Copper vacancies compared by density of states near the Fermi level, maximum shift of a host atom and outward shift of the neighbours

What follows is a table of 16 copper vacancies. For each, the density of states near the Fermi level, maximum shift of a host atom and outward shift of the neighbours come from calculations with PBEsol, carried out in the unnamed code.

| crystal | crystal structure | defect | DOS within 0.4 eV of the Fermi level (states/eV per atom) | max. shift of a host atom (Å) | mean outward shift of neighbours (Å) |
|---|---|---|---|---|---|
| CdCuAsBr | – | Cu vacancy, sheet, cell of 35 atoms | 0.244 | 0.65 | −0.647 |
| Ba2Cu3O5 | Cmmm | Cu vacancy (site 2 of 2), cell of 49 atoms | 0.317 | 0.24 | 0.208 |
| Cu3SbSe4 | Pmn2_1 | Cu vacancy (site 2 of 2), cell of 31 atoms | 0.397 | 0.18 | −0.114 |
| AlCu3 | P2_1/m | Cu vacancy (next to 5 Al and 7 Cu), cell of 31 atoms | 0.293 | 0.17 | −0.024 |
| LaCu7O12 | Im-3 | Cu vacancy (6-fold site), cell of 39 atoms | 0.553 | 0.17 | 0.108 |
| AlCu | C2/m | Cu vacancy (site 3 of 3), cell of 29 atoms | 0.205 | 0.13 | −0.043 |
| CaCuO2 | P4/mmm | Cu vacancy, cell of 31 atoms | 0.213 | 0.13 | 0.107 |
| TiCu | P4/mmm | Cu vacancy, cell of 31 atoms | 1.185 | 0.12 | −0.009 |
| Cu3Sn | P6_3/mmc | Cu vacancy, cell of 23 atoms | 0.285 | 0.12 | −0.022 |
| AlNiCu2 | F-43m | Cu vacancy (next to 4 Cu and 4 Ni), cell of 31 atoms | 0.428 | 0.11 | −0.088 |
| SrCaCu2P2 | P-3m1 | Cu vacancy, cell of 23 atoms | 0.174 | 0.10 | 0.036 |
| Cu2AuSn3 | C2/m | Cu vacancy (site 1 of 3), cell of 23 atoms | 0.361 | 0.09 | −0.056 |
| CuSn | NiAs type | Cu vacancy, cell of 31 atoms | 0.315 | 0.08 | −0.067 |
| Al5Cu | P-3m1 | Cu vacancy, cell of 47 atoms | 0.374 | 0.08 | −0.036 |
| Al2Cu | Cmcm | Cu vacancy, cell of 35 atoms | 0.340 | 0.06 | −0.002 |
| ZnCu7 | P2/m | Cu vacancy (site 4 of 5), cell of 31 atoms | 0.311 | 0.05 | −0.025 |

There is no evident pattern connecting the maximum shift of a host atom with the density of states near the Fermi level among these crystals. No crystal here exceeds the Cu vacancy in CdCuAsBr in maximum shift of a host atom, which reaches 0.65 Å, and none falls below the Cu vacancy in ZnCu7, at 0.05 Å.